Below you will find outward shift of the neighbours and defect formation energy of 7 point defects in crystals that contain lanthanum. The numbers come from PET-MAD-S 1.6 calculations run in UPET 0.3.1.

```
crystal    crystal structure                                              defect  mean outward shift of neighbours (Å)  defect formation energy (eV)
LaAgSb2               P4/nmm          Sb vacancy (4-fold site), cell of 31 atoms                                 −0.21                           2.2
La2Au5Pd5              P-3m1                        La vacancy, cell of 35 atoms                                 −0.04                           4.5
LaSe               rock salt                        La vacancy, cell of 31 atoms                                 −0.01                           1.9
La2Mg17             P6_3/mmc  Mg-on-La antisite (18-fold site), cell of 38 atoms                                  0.01                           1.9
BaLaMg4                F-43m                        Mg vacancy, cell of 23 atoms                                  0.02                           1.2
LaIn3             Cu3Au type                 La-on-In antisite, cell of 32 atoms                                  0.08                          −0.6
CaLaCd2              Heusler                 La-on-Cd antisite, cell of 32 atoms                                  0.10                           1.6
```

The La-on-Cd antisite in CaLaCd2 comes out on top for outward shift of the neighbours with 0.10 Å, while the Sb vacancy in LaAgSb2 sits at the bottom with −0.21 Å. In most cases a larger outward shift of the neighbours goes along with a lower defect formation energy. The trend breaks for the La vacancy in La2Au5Pd5 and the Sb vacancy in LaAgSb2. With −0.04 Å against −0.21 Å, the outward shift of the neighbours of the La vacancy in La2Au5Pd5 is larger, while its defect formation energy of 4.5 eV is higher than the 2.2 eV of the Sb vacancy in LaAgSb2. The defects are neutral, and their energies are for atoms exchanged with the pure elements.